## Maximum atomic spin moments in a set of crystals that contain iron

This table holds calculated maximum atomic spin moments for 13 crystals that contain iron. The method was BLYP, run in VASP 6.6.1. The calculations used structures already relaxed with a different method, PBE. One column is different: the mean atomic mass is taken from the formula, not from the calculations.

<table>
<tr><th>crystal</th><th>structure</th><th>max. spin moment of an atom (μB)</th><th>mean atomic mass (u)</th></tr>
<tr><td>FeNiPdPt</td><td>Pmmm</td><td>3.11</td><td>104.0</td></tr>
<tr><td>MnFe2Co7Pt2</td><td>Pmm2</td><td>3.29</td><td>80.8</td></tr>
<tr><td>Fe3Co2Pt</td><td>Cmmm</td><td>2.77</td><td>80.1</td></tr>
<tr><td>Fe6Co4NiPt</td><td>C2/m</td><td>2.75</td><td>68.7</td></tr>
<tr><td>BiFeO3</td><td>R3c</td><td>3.12</td><td>62.6</td></tr>
<tr><td>FeNi3</td><td>Fm-3m</td><td>2.79</td><td>58.0</td></tr>
<tr><td>FeNi3</td><td>I4/mmm</td><td>2.77</td><td>58.0</td></tr>
<tr><td>FeNi3</td><td>Pmmn</td><td>2.76</td><td>58.0</td></tr>
<tr><td>FeNi3</td><td>Cu3Au type</td><td>2.84</td><td>58.0</td></tr>
<tr><td>Fe2Co2Ni</td><td>R3m</td><td>2.49</td><td>57.6</td></tr>
<tr><td>Fe4Co3Ni</td><td>Im-3m</td><td>2.68</td><td>57.4</td></tr>
<tr><td>Fe3Co2Ni</td><td>Cmmm</td><td>2.70</td><td>57.3</td></tr>
<tr><td>LaFeO3</td><td>R-3c</td><td>2.69</td><td>48.6</td></tr>
</table>

The largest maximum atomic spin moment belongs to MnFe2Co7Pt2, with 3.29 μB. The smallest maximum atomic spin moment belongs to Fe2Co2Ni, with 2.49 μB. Here mean atomic mass and maximum atomic spin moment mostly rise together. A higher mean atomic mass usually comes with a larger maximum atomic spin moment. Fe6Co4NiPt is an exception. Its mean atomic mass is higher than that of FeNi3 (Fm-3m) (68.7 u against 58.0 u). Yet its maximum atomic spin moment is smaller: 2.75 μB against 2.79 μB. The same happens with Fe3Co2Pt and FeNi3 (Cu3Au type). Of the two, Fe3Co2Pt has the higher mean atomic mass: 80.1 u as against 58.0 u. But the maximum atomic spin moment of Fe3Co2Pt is smaller than that of FeNi3 (Cu3Au type), at 2.77 μB as against 2.84 μB. For the 4 crystals that contain platinum, the maximum atomic spin moment averages 2.98 μB. For all the others it averages 2.76 μB.